Calculated minimum direct gaps for crystals of four elements

For 12 crystals of four elements, the table gives the minimum direct gaps as calculated with LDA in Quantum ESPRESSO. Before these calculations, the structures had been relaxed with another method, PBEsol. Mean atomic masses come straight from the formula, not from the calculations.

```
crystal    structure  mean atomic mass (u)  minimum direct gap (eV)
MgScTe2I       I-4m2                    90                      0.7
AlGaSbAs         R3m                    73                      0.3
Ba2HfTiO6       Pmm2                    60                      2.6
K6CuAuO2       P-6m2                    53                      0.9
TaAlN2O         C2/m                    50                      1.4
BaSrZr2O6       Pmm2                    50                      3.5
MgTaNbO6      P4_2nm                    44                      2.5
Sc2TaNbO8         P2                    41                      3.7
LiInMoO4          Cm                    40                      2.4
ScAl2InO6      P-3m1                    31                      3.1
LiGaAs2O7         C2                    31                      2.9
NaLiB2F8        Amm2                    17                      8.1
```

A larger minimum direct gap mostly goes with a lower mean atomic mass in this table. The tendency does not hold for BaSrZr2O6 and LiInMoO4: BaSrZr2O6 has the larger minimum direct gap, 3.5 eV against 2.4 eV, but a higher mean atomic mass, 50 u against 40 u. At the top of the range of minimum direct gap is NaLiB2F8 with 8.1 eV. At the bottom is AlGaSbAs with 0.3 eV.